Calculated Fermi velocity and Drude plasma energy are given for 9 crystals that contain aluminium. The calculations were done with PBEsol in the unnamed code. The mean atomic mass is not a result of the calculations. It follows from the formula.

| crystal | structure | mean Fermi velocity (×10⁵ m/s) | mean atomic mass (u) | Drude plasma energy (eV) |
|---|---|---|---|---|
| AlGaIr2 | P4/mmm | 3.5 | 120.3 | 4.70 |
| Al2PtIr | Heusler | 5.1 | 110.3 | 6.46 |
| LaAl | Cmcm | 2.2 | 82.9 | 2.60 |
| TaNbAl2 | Heusler | 4.1 | 82.0 | 5.94 |
| TaAl2 | I4/mmm | 5.1 | 78.3 | 6.21 |
| LaZnAl | P-6m2 | 3.1 | 77.1 | 3.49 |
| TiAlMo2 | P4/mmm | 3.9 | 66.7 | 4.70 |
| AlCu | P4/nmm | 9.0 | 45.3 | 7.10 |
| Al3Mo | Cu3Au type | 3.9 | 44.2 | 5.62 |

At the top of the range in Drude plasma energy stands AlCu, with 7.10 eV. At the bottom stands LaAl, with 2.60 eV. The Fermi velocity and the Drude plasma energy tend to rise together. A higher Fermi velocity is mostly found with a higher Drude plasma energy.